For 8 crystals that contain nickel, the density, elastic constant C11 and elastic constant C44 were computed at the PBEsol level with VASP 6.6.1. The results are collected in the table.

```
crystal	structure	density (g/cm³)	C11 (GPa)	C44 (GPa)
RbNiCl3	P6_3/mmc	3.5	35	2.0
VNi3	I4/mmm	8.8	330	152.4
TaNiGe	P6_3mc	12.2	330	93.7
TaNbNi2	P4/mmm	11.8	315	113.4
Al2NiO4	spinel	4.5	237	96.2
Al5Ni4Pt	P4/mmm	7.7	221	115.9
GdNiSb	half-Heusler	8.9	203	46.4
NiIr3	P4/mmm	20.0	637	238.3
```

Among the crystals listed, NiIr3 has the highest elastic constant C44, at 238.3 GPa, and RbNiCl3 the lowest, at 2.0 GPa. The elastic constant C44 is mostly higher where the elastic constant C11 is higher. An exception is formed by TaNiGe and Al5Ni4Pt: the elastic constant C11 of TaNiGe (330 GPa) is higher than that of Al5Ni4Pt (221 GPa), yet its elastic constant C44 (93.7 GPa) is lower than that of Al5Ni4Pt (115.9 GPa).